Calculated Debye temperature, longitudinal speed of sound and Poisson's ratio of crystals that contain magnesium

The table lists the Debye temperature, longitudinal speed of sound and Poisson's ratio of 15 crystals that contain magnesium, calculated with PBEsol in VASP 6.6.1.

| crystal | elastic Debye temperature (K) | longitudinal speed of sound (km/s) | Poisson's ratio |
|---|---|---|---|
| Mg2Si (antifluorite) | 569 | 7.67 | 0.18 |
| Li4Mg4Bi3As (P-43m) | 265 | 3.87 | 0.22 |
| MgPbTeSe (Pmm2) | 201 | 3.22 | 0.24 |
| CsKMg2F6 (Fm-3m) | 456 | 5.69 | 0.25 |
| KMgHBr2 (Pmmm) | 270 | 4.02 | 0.25 |
| Mg2ZnCdS4 (C2/m) | 415 | 5.85 | 0.28 |
| Mg3Zn2Se5 (Immm) | 334 | 4.88 | 0.28 |
| CaMg3H8 (Immm) | 555 | 7.06 | 0.31 |
| Mg2Zn2CdTe5 (Imm2) | 189 | 3.58 | 0.33 |
| MgZnCdS3 (C222_1) | 286 | 5.01 | 0.35 |
| Mg3Zn2CdS6 (P3m1) | 305 | 5.34 | 0.35 |
| Mg6Te5Se (Cm) | 191 | 3.82 | 0.36 |
| MgHgTeSe (P3m1) | 154 | 3.19 | 0.37 |
| Mg2ZnCdSO3 (Pm) | 348 | 5.63 | 0.37 |
| MgHg (CsCl type) | 154 | 2.86 | 0.38 |

Of all entries, Mg2Si has the highest longitudinal speed of sound, at 7.67 km/s, and MgHg the lowest longitudinal speed of sound, at 2.86 km/s. In most cases, the higher the longitudinal speed of sound, the higher the Debye temperature. The trend does not hold for Mg2ZnCdS4 and CsKMg2F6, among others: Mg2ZnCdS4 has the higher longitudinal speed of sound of the two (5.85 km/s against 5.69 km/s) but a lower Debye temperature (415 K against 456 K). For the 4 crystals that contain tellurium, the mean longitudinal speed of sound comes to 3.45 km/s. The other crystals average 5.26 km/s. Such calculations leave open whether all of these crystals can be made. Several are so far only on paper.